The band gaps in this table belong to 17 crystals of space group R32 and result from calculations with HSE06@PBE in GPAW. All calculations use geometries relaxed beforehand with PBEsol. Note the difference in origin: the calculations give the other values, while the formula gives the mean atomic mass.

| crystal | band gap (eV) | mean atomic mass (u) |
|---|---|---|
| LaYAl2Se6 | 1.49 | 76 |
| ZrAl2PbO6 | 3.59 | 45 |
| LaYAl2S6 | 2.38 | 47 |
| SrHfAl2O6 | 5.63 | 42 |
| CsBe2BO3F2 | 7.92 | 28 |
| HfHgO3 | 1.60 | 85 |
| RbBe2BO3F2 | 7.92 | 22 |
| BaCO3 | 6.06 | 39 |
| NaLiTa2O6 | 4.88 | 49 |
| BaHfAl2O6 | 5.04 | 47 |
| AlInS3 | 2.53 | 48 |
| RbLiTa2O6 | 4.15 | 55 |
| YGaO3 | 4.88 | 41 |
| HfZnO3 | 5.27 | 58 |
| GeO2 | 5.24 | 35 |
| CdSnO3 | 2.03 | 56 |
| AlGa3O6 | 5.04 | 33 |

As the mean atomic mass rises, the band gap tends to fall. The tendency breaks for HfZnO3 and ZrAl2PbO6. With 58 u against 45 u, the mean atomic mass of HfZnO3 is higher, yet its band gap (5.27 eV) is larger than that of ZrAl2PbO6 (3.59 eV). If you average the band gap over the 14 crystals that contain oxygen, you get 4.95 eV. For the remaining crystals you get 2.13 eV.